## Computed band gaps of crystals of space group I4mm

This entry records band gaps of 8 crystals of space group I4mm. The values were calculated with B3LYP, using VASP. Relaxation of the structures had been done with PBEsol, ahead of the calculations listed here. Mean atomic masses were taken from the formulas and were not a result of the calculations.

| crystal | mean atomic mass (u) | band gap (eV) |
|---|---|---|
| Tl2SiI5Br | 127.9 | 0.98 |
| TaSbO5 | 54.7 | 3.99 |
| Cs2SiI5Br | 112.0 | 1.35 |
| Na2SiI5Br | 87.6 | 1.38 |
| TaNbO5 | 50.6 | 3.04 |
| K2SiI5Br | 91.2 | 1.23 |
| TaVO5 | 44.6 | 1.69 |
| Rb2SiI5Br | 101.5 | 1.26 |

On the whole, a larger band gap went with a lower mean atomic mass in this table. TaSbO5 and TaVO5 did not fit the tendency. TaSbO5 had the larger band gap, 3.99 eV against 1.69 eV, and still the higher mean atomic mass, 54.7 u against 44.6 u. With one element moving down its group, as in Na2SiI5Br 1.38 eV, K2SiI5Br 1.23 eV, Rb2SiI5Br 1.26 eV, Cs2SiI5Br 1.35 eV, the band gap showed no steady trend. Of the crystals listed, TaSbO5 had the largest band gap, 3.99 eV, and Tl2SiI5Br the smallest band gap, 0.98 eV. The 3 crystals that contain tantalum had a mean band gap of 2.91 eV, the others one of 1.24 eV.